Calculations with PBEsol in the unnamed code supply the effective electron mass and static permittivity of 10 crystals of space group C2/m, which the following table sets side by side.

| crystal | electron mass (mₑ) | static relative permittivity |
|---|---|---|
| Sc2O3 | 2.45 | 20.2 |
| Sc2InCu3O6 | 0.76 | 12.3 |
| Ba2Ag2O3 | 0.68 | 11.3 |
| Sc2AlIn2N5 | 0.51 | 46.2 |
| Na3ClF2 | 0.49 | 11.1 |
| YAl4N5 | 0.49 | 31.5 |
| Na3Li3CdBr8 | 0.37 | 19.3 |
| CaMgCdO3 | 0.32 | 10.7 |
| CsNa3S2 | 0.30 | 9.5 |
| CaMgSe2 | 0.23 | 9.6 |

Crystals with a larger effective electron mass mostly have a higher static permittivity as well. The trend does not hold for Sc2InCu3O6 and YAl4N5. The effective electron mass of Sc2InCu3O6 (0.76 mₑ) exceeds that of YAl4N5 (0.49 mₑ), while the static permittivity of Sc2InCu3O6 (12.3) is lower than the 31.5 of YAl4N5. Among the crystals, 3 contain scandium. Their mean static permittivity is 26.2, against 14.7 for all the others. The static permittivity ranges from 9.5 for CsNa3S2 up to 46.2 for Sc2AlIn2N5.